For 6 point defects in crystals that contain tin, the table gives the change in volume per atom, substitution energy and gap between filled and empty levels as obtained from PBEsol calculations carried out with the unnamed plane-wave code.

```
crystal	crystal structure	defect	change in volume (%)	substitution energy (eV)	gap between filled and empty levels (eV)
Si5SnC6	P3m1	Sb-doped, cell of 48 atoms	-0.193	1.31	0.000
ZnSnAs2	I-42d	Au-doped, cell of 32 atoms	0.527	0.89	0.000
Cu2ZnSnSe4	I-4	Re-doped, cell of 40 atoms	-1.353	2.71	0.000
GeSnSeS3	P1	Cl-doped, cell of 36 atoms	1.327	0.11	0.185
GeSnO4	P2/c	N-doped, cell of 24 atoms	1.004	4.40	1.151
Ba2SnO4	I4/mmm	Pb-doped, cell of 35 atoms	1.547	2.74	2.270
```

The change in volume per atom and the gap between filled and empty levels go roughly hand in hand: a larger change in volume per atom usually comes with a larger gap between filled and empty levels. Cl-doped GeSnSeS3 and N-doped GeSnO4 go against this trend. Cl-doped GeSnSeS3 has the larger change in volume per atom of the two (1.327 % against 1.004 %), yet its gap between filled and empty levels, 0.185 eV, is smaller than that of N-doped GeSnO4, 1.151 eV.

The defects considered here are neutral, and their energies refer to atoms exchanged with the pure elements.